## Calculated minimum direct gaps for crystals of space group P4/mmm

Calculations with HSEsol in the unnamed plane-wave code were carried out for 11 crystals of space group P4/mmm. The table lists the resulting minimum direct gaps. Structural relaxation had been done separately, with PBEsol. The mean atomic mass listed was obtained from the formula of each crystal.

| crystal | minimum direct gap (eV) | mean atomic mass (u) |
|---|---|---|
| CaF2 | 8.00 | 26.02 |
| Mg5ZnO6 | 5.40 | 23.57 |
| Mg3ZnO4 | 5.26 | 25.29 |
| LaYGa2O6 | 4.93 | 46.33 |
| MgZn3O4 | 4.23 | 35.56 |
| BaCaSn2O6 | 3.62 | 51.08 |
| GaAlN2 | 3.56 | 31.18 |
| Ba2TaInO6 | 3.33 | 66.64 |
| La2LuAlO6 | 2.93 | 57.58 |
| LaLu2YO6 | 2.87 | 67.38 |
| LuAlBi2O6 | 0.47 | 71.59 |

In most cases, the crystals with the higher mean atomic mass showed the smaller minimum direct gap. LaYGa2O6 and GaAlN2 went against this trend. LaYGa2O6 had the higher mean atomic mass of the two (46.33 u against 31.18 u), yet its minimum direct gap was larger: 4.93 eV against 3.56 eV.